## Computed values of minimum direct gap and mean nearest-neighbour distance for crystals that contain molybdenum

Calculations with rVV10 in the unnamed code yield the minimum direct gap and mean nearest-neighbour distance of 13 crystals that contain molybdenum, which the table collects.

| crystal | minimum direct gap (eV) | mean nearest-neighbour distance (Å) |
|---|---|---|
| WMo3S12 (Pm) | 0.98 | 2.213 |
| WMoS4 (P-6m2) | 1.40 | 2.438 |
| WMoSeS3 (Pm) | 1.41 | 2.458 |
| W2Mo3Se7S3 (Cm) | 1.41 | 2.505 |
| WMoTe2S2 (P3m1) | 1.16 | 2.560 |
| W3MoSe8 (Imm2) | 1.18 | 2.571 |
| W3MoSe8 (P-6m2) | 1.14 | 2.572 |
| W3MoTeSe7 (Cm) | 1.15 | 2.587 |
| WMo3Te4Se4 (Imm2) | 0.93 | 2.635 |
| WMo3Te4Se4 (P3m1) | 0.90 | 2.656 |
| WMo3Te7Se (P3m1) | 0.73 | 2.735 |
| MoTe2 (R3m) | 1.00 | 2.765 |
| WMo3Te8 (P-6m2) | 0.86 | 2.766 |

The minimum direct gap and the mean nearest-neighbour distance mostly move in opposite directions: crystals with a larger minimum direct gap usually show a smaller mean nearest-neighbour distance. Compare W3MoSe8 (Imm2) and WMo3S12: the first has the larger minimum direct gap, 1.18 eV against 0.98 eV, but its mean nearest-neighbour distance is larger, 2.571 Å against 2.213 Å. The mean nearest-neighbour distance ranges from 2.213 Å for WMo3S12 to 2.766 Å for WMo3Te8.